## A survey of net spin moment per atom and mean nearest-neighbour distance in crystals of three elements

For 6 crystals of three elements we collect here the net spin moment per atom and mean nearest-neighbour distance, obtained from calculations with PBE in VASP.

| crystal | structure | net moment per atom (μB) | mean nearest-neighbour distance (Å) |
|---|---|---|---|
| Mn3PdN | P-4m2 | 0.0 | 2.11 |
| NdMn6Ge6 | P6/mmm | 1.1 | 2.55 |
| Zn3CuO4 | Cm | 0.1 | 1.99 |
| Fe2MoB4 | Immm | 0.2 | 1.94 |
| FeNi3Pt4 | P4mm | 0.8 | 2.61 |
| SmGa3Pt | I-4m2 | 1.2 | 2.69 |

The mean nearest-neighbour distance is largest for SmGa3Pt (2.69 Å) and smallest for Fe2MoB4 (1.94 Å). The mean nearest-neighbour distance and the net spin moment per atom broadly go together: where the mean nearest-neighbour distance is larger, the net spin moment per atom is usually larger as well. One exception is Mn3PdN: its mean nearest-neighbour distance of 2.11 Å is larger than that of Fe2MoB4 (1.94 Å), but its net spin moment per atom, 0.0 μB, is smaller than the 0.2 μB of Fe2MoB4.